The table lists the volume per atom and density of 11 crystals of space group I4/mmm, calculated with PBE in VASP. The calculations do not provide the mean atomic mass. It is obtained from the formula of each crystal.

```
crystal    volume per atom (Å³)  mean atomic mass (u)  density (g/cm³)
Yb                        34.21                173.05             8.40
PdPt2                     15.63                165.53            17.59
Be2Au2Ru                  13.63                102.61            12.50
CaTl2H2                   22.06                 90.17             6.79
SrCu2As2                  19.55                 72.91             6.19
SiSb2Cl2                  31.13                 68.50             3.65
ZnBe2Te2O                 21.45                 59.10             4.58
SiGe2                     18.22                 57.78             5.27
Be3TeSe2                  28.34                 52.10             3.05
NaY2B2                    19.61                 44.48             3.77
SiC3                       9.26                 16.03             2.87
```

Of all crystals listed, Yb has the largest volume per atom (34.21 Å³), while SiC3 has the smallest volume per atom (9.26 Å³). In this table, the volume per atom and the mean atomic mass show no clear relation.